Formation energy and effective electron mass of crystals of three elements: calculated values

Below are the formation energy and effective electron mass of 7 crystals of three elements, all calculated with PBE+D3(BJ) using VASP.

| crystal | formation energy (eV/atom) | electron mass (mₑ) |
|---|---|---|
| In4Se3S (R3m) | −0.500 | 0.08 |
| Ga3InSe4 (P3m1) | −0.520 | 0.09 |
| BeGeS3 (R3m) | −0.547 | 0.35 |
| HfPt3S8 (C2/m) | −0.697 | 0.48 |
| ZrSn3S8 (P2/m) | −0.777 | 0.55 |
| Nb2Br3Cl5 (P1) | −1.279 | 2.14 |
| Be2BrCl3 (Cm) | −1.402 | 0.47 |

In this set, In4Se3S has the highest formation energy and Be2BrCl3 the lowest formation energy, with values of −0.500 eV/atom and −1.402 eV/atom. The formation energy and the effective electron mass tend to move in opposite directions in this set. Against this trend, ZrSn3S8 has an effective electron mass of 0.55 mₑ, which is larger than the 0.47 mₑ of Be2BrCl3, although its formation energy of −0.777 eV/atom is higher than the −1.402 eV/atom of Be2BrCl3. For the crystals that contain sulfur, 4 in all, the mean formation energy comes to −0.630 eV/atom, against −1.067 eV/atom for the remaining ones.